**Band gaps of crystals that contain magnesium**

This table covers 6 crystals that contain magnesium. Their band gaps were calculated in VASP at the rVV10 level. Structural relaxation was done separately, with PBE. Mean atomic mass is set by the formula alone and is not a calculated quantity.

| crystal | structure | band gap (eV) | mean atomic mass (u) |
|---|---|---|---|
| La2MgTiO6 | P2_1/c | 3.17 | 44.6 |
| MgZnO2 | P3m1 | 1.27 | 30.4 |
| Mg2ZnCdO4 | Cm | 1.25 | 36.3 |
| MgScZr6Si8 | C2 | 0.00 | 52.6 |
| MgRh | CsCl type | 0.00 | 63.6 |
| MgZr3Si4 | Imm2 | 0.00 | 51.3 |

The 3 crystals that contain oxygen have a mean band gap of 1.90 eV, the others 0.00 eV. Broadly, a higher mean atomic mass goes with a smaller band gap in this set. La2MgTiO6 runs against this trend: its mean atomic mass is higher than that of MgZnO2 (44.6 u against 30.4 u), yet its band gap, at 3.17 eV, is larger than the 1.27 eV of MgZnO2.

As with all such calculations, it remains open whether all of these crystals can be made. Several exist only on paper.